### Crystals with the half-Heusler structure: transverse speed of sound, density of states near the Fermi level and longitudinal speed of sound

This table gives the transverse speed of sound, density of states near the Fermi level and longitudinal speed of sound of 9 crystals with the half-Heusler structure. The figures were calculated, using PBEsol within VASP.

\begin{tabular}{lrrr}
\hline
crystal & transverse speed of sound (km/s) & DOS within 0.2 eV of the Fermi level (states/eV per atom) & longitudinal speed of sound (km/s) \\
\hline
RuWSi & 2.8 & 0.14 & 5.8 \\
InAgAu & 0.4 & 0.39 & 2.9 \\
ScAgSn & 2.4 & 0.15 & 4.5 \\
AlCuGe & 1.4 & 0.21 & 4.4 \\
MnIrSb & 2.0 & 0.43 & 4.4 \\
InCuPt & 1.1 & 0.40 & 3.6 \\
NiSiGe & 2.6 & 0.33 & 5.6 \\
CdPtPb & 1.3 & 0.38 & 3.1 \\
YCdPb & 0.9 & 0.64 & 2.7 \\
\hline
\end{tabular}

The longitudinal speed of sound and the density of states near the Fermi level tend to move in opposite directions: a higher longitudinal speed of sound mostly goes with a lower density of states near the Fermi level. The trend does not hold for MnIrSb and CdPtPb. Although the longitudinal speed of sound of MnIrSb is higher (4.4 km/s against 3.1 km/s), its density of states near the Fermi level of 0.43 states/eV per atom is higher than the 0.38 states/eV per atom of CdPtPb. The density of states near the Fermi level ranges from 0.14 states/eV per atom for RuWSi up to 0.64 states/eV per atom for YCdPb.